# Table of calculated volume per atom and Fermi velocity for crystals that contain tantalum

The following table summarizes the volume per atom and Fermi velocity calculated for 6 crystals that contain tantalum, where every calculation used PBE in VASP.

```
crystal     structure  volume per atom (Å³)  mean Fermi velocity (×10⁵ m/s)
Ta2Ni    antifluorite                 17.55                             3.0
TiTaGe2          Pmm2                 16.65                             5.8
TiTaSi2          Pmm2                 15.32                             4.8
TaIr3      Cu3Au type                 15.11                             5.9
ZrTaC2           Pmmm                 12.78                             6.3
ZrTaC2           R-3m                 12.05                             7.2
```

A lower Fermi velocity is mostly found in crystals whose volume per atom is larger. This trend does not hold for every pair, however. Of TiTaGe2 and TiTaSi2, TiTaGe2 has the larger volume per atom (16.65 Å³ against 15.32 Å³), yet its Fermi velocity (5.8 ×10⁵ m/s) is higher than that of TiTaSi2 (4.8 ×10⁵ m/s).